Calculated values of the minimum direct gap and electron affinity are presented for 8 films with (110) faces. The calculations were carried out with VASP at the revTPSS level. Structural relaxation was carried out beforehand at the PBEsol level.

| crystal | crystal structure | film | minimum direct gap (eV) | electron affinity (eV) |
|---|---|---|---|---|
| CsCl(110) | CsCl type | 8.6 Å | 4.660 | 0.79 |
| NaSi2N3(110) | Cmc2_1 | 4.8 Å | 3.254 | 1.26 |
| LiInSe2(110) | I-42d | 8.4 Å | 2.103 | 3.99 |
| CsKSe(110) | half-Heusler | 14.2 Å | 2.066 | 1.36 |
| InAlN2(110) | P4/mmm | 4.4 Å | 1.594 | 3.50 |
| Si(110) | diamond | 9.6 Å, H-capped | 1.030 | 3.75 |
| Zn2SeO(110) | – | 8 Å, O at the surface | 0.681 | 4.69 |
| InN(110) | zinc blende | 7.1 Å | 0.651 | 4.58 |

Of the crystals considered, CsCl(110) has the largest minimum direct gap, at 4.660 eV, whereas InN(110) has the smallest, at 0.651 eV. A larger minimum direct gap is, for the most part, accompanied by a smaller electron affinity. One exception is LiInSe2(110) relative to InAlN2(110). The minimum direct gap is 2.103 eV for LiInSe2(110) and 1.594 eV for InAlN2(110), but the electron affinity of LiInSe2(110), 3.99 eV, is larger than the 3.50 eV of InAlN2(110). Comparing LiInSe2(110) with CsKSe(110), the minimum direct gap is almost unchanged (2.103 eV and 2.066 eV), yet the electron affinity separates them clearly, with 3.99 eV and 1.36 eV.